Survey of maximum gap near the Fermi level and defect formation energy in bromine vacancies

The table below lists the maximum gap near the Fermi level and defect formation energy of 9 bromine vacancies, all calculated with r2SCAN in VASP.

| crystal | crystal structure | defect | max. gap near the Fermi level (eV) | defect formation energy (eV) |
|---|---|---|---|---|
| Cs2BrCl | P4/mmm | Br vacancy, cell of 31 atoms | 4.108 | 4.56 |
| Li6PBrO5 | F-43m | Br vacancy, cell of 51 atoms | 3.875 | 4.71 |
| CaBr2 | – | Br vacancy, sheet, cell of 35 atoms | 3.691 | 4.46 |
| SrHBr | P4/nmm | Br vacancy, cell of 23 atoms | 2.819 | 4.38 |
| Li6BrClO2 | P4/mmm | Br vacancy, cell of 39 atoms | 2.426 | 4.33 |
| CuAgBr2 | P-4m2 | Br vacancy, cell of 31 atoms | 1.775 | 2.16 |
| CsVBr3 | P6_3/mmc | Br vacancy, cell of 29 atoms | 1.448 | 3.72 |
| Cs2PtBr6 | Fm-3m | Br vacancy, cell of 35 atoms | 0.850 | 1.50 |
| Cs2ScCoBr6 | P-3m1 | Br vacancy, cell of 29 atoms | 0.827 | 3.68 |

As a rule, though not without exceptions, a crystal with a larger maximum gap near the Fermi level in this table also has a higher defect formation energy. Compare the Br vacancy in Cs2BrCl with the Br vacancy in Li6PBrO5: the maximum gap near the Fermi level is larger for the Br vacancy in Cs2BrCl (4.108 eV against 3.875 eV), while the defect formation energy is lower (4.56 eV against 4.71 eV). Of all the crystals, 4 contain caesium. Their mean maximum gap near the Fermi level is 1.808 eV, against 2.917 eV for the remaining ones. Among these crystals, the Br vacancy in Cs2BrCl has the largest maximum gap near the Fermi level, at 4.108 eV, while the Br vacancy in Cs2ScCoBr6 has the smallest maximum gap near the Fermi level, at 0.827 eV.

The energies below are for neutral defects, taking the pure elements as the source and sink of atoms.